UPET 0.3.1 calculations with PET-OMat-S gave the Young's modulus, bulk modulus, Poisson's ratio and volume per atom of the 12 crystals that contain scandium in the table.

```
crystal             structure  Young's modulus (GPa)  bulk modulus (GPa)  Poisson's ratio  volume per atom (Å³)
ScTlTe2                  R-3m                     53                32.6            0.230                  32.2
LaSc7                   P-6m2                     58                46.5            0.291                  26.1
ScTaSn2                Pmn2_1                     76                95.9            0.368                  22.1
ScPtSb           half-Heusler                    134               108.4            0.295                  21.7
ScZrGaAu                F-43m                     52                99.8            0.414                  19.7
ScAlCdAg                F-43m                     65                73.4            0.352                  19.2
Sc3CoCu2                P-3m1                    107                97.6            0.317                  16.5
ScN                  P6_3/mmc                    194               153.4            0.290                  13.6
Sc3Al3GaIn4BN12            P3                    177               150.0            0.303                  12.9
YSc4B2N7                   Cm                    164               117.4            0.267                  12.1
KScTi2O6               P4/mmm                    177               173.9            0.330                  11.6
Sc2GaN3                 P-3m1                    234               197.2            0.302                  11.0
```

No pattern connecting Young's modulus and Poisson's ratio emerges from this table. Close in Young's modulus (53 GPa, 52 GPa), ScTlTe2 and ScZrGaAu are clearly apart in Poisson's ratio (0.230, 0.414). The highest Poisson's ratio belongs to ScZrGaAu, at 0.414, and the lowest Poisson's ratio to ScTlTe2, at 0.230.